Gap between filled and empty levels and defect formation energy of point defects in crystals that contain indium

Here we turn to 15 point defects in crystals that contain indium. Their gap between filled and empty levels and defect formation energy, as calculated with r2SCAN+D3(BJ) in the unnamed code, are listed in the table that follows.

| crystal | crystal structure | defect | gap between filled and empty levels (eV) | defect formation energy (eV) |
|---|---|---|---|---|
| Ga3InS4 | P3m1 | O interstitial, cell of 33 atoms | 1.879 | -2.49 |
| YAl6GaIn4N12 | P1 | Ga-on-In antisite (site 1 of 4), cell of 24 atoms | 2.223 | -0.91 |
| Ga3InSe2S2 | P3m1 | S-on-Se antisite (site 1 of 2), cell of 32 atoms | 1.478 | -0.26 |
| GaInSeS | P-6m2 | In-on-Ga antisite, cell of 32 atoms | 1.229 | 0.15 |
| Ga3InTe2Se2 | P3m1 | In-on-Ga antisite (next to 1 Ga and 3 Te), cell of 32 atoms | 0.542 | 0.23 |
| YInCdO4 | R3m | O interstitial, cell of 29 atoms | 1.452 | 0.47 |
| Ga4InCu3O8 | Pmm2 | Cu vacancy (site 1 of 3), cell of 31 atoms | 0.000 | 1.24 |
| Ga2In2TeSe3 | R3m | Ga interstitial, cell of 33 atoms | 0.000 | 1.50 |
| InSe | R3m | Se vacancy (site 1 of 2), cell of 27 atoms | 0.866 | 2.63 |
| In6Se5S | Cm | In vacancy (site 2 of 6), cell of 35 atoms | 0.000 | 2.87 |
| GaIn3Se3S | P3m1 | S vacancy, cell of 31 atoms | 0.615 | 2.91 |
| RbInS2 | I4/mcm | In interstitial, cell of 33 atoms | 0.000 | 4.11 |
| TaInO4 | P2/c | Cu interstitial, cell of 25 atoms | 0.000 | 4.33 |
| In4AsP3 | P3m1 | In vacancy (site 4 of 4), cell of 31 atoms | 0.000 | 4.53 |
| In2Ge2O7 | Fd-3m | Cu interstitial, cell of 45 atoms | 0.000 | 4.57 |

In the table, the Cu interstitial in In2Ge2O7 has the highest defect formation energy and the O interstitial in Ga3InS4 the lowest, with values of 4.57 eV and -2.49 eV respectively. We can see a general tendency here: where the defect formation energy is higher, the gap between filled and empty levels is mostly smaller. Looking closely, the S vacancy in GaIn3Se3S and the Cu vacancy in Ga4InCu3O8 do not fit the pattern. The defect formation energy is 2.91 eV for the S vacancy in GaIn3Se3S and 1.24 eV for the Cu vacancy in Ga4InCu3O8, while the gap between filled and empty levels is 0.615 eV for the S vacancy in GaIn3Se3S and 0.000 eV for the Cu vacancy in Ga4InCu3O8, so the gap between filled and empty levels of the S vacancy in GaIn3Se3S is larger. The 8 crystals that contain gallium have a mean defect formation energy of 0.30 eV, while the remaining ones average 3.36 eV. All defects are taken to be neutral, and their energies are given for atoms exchanged with the pure elements.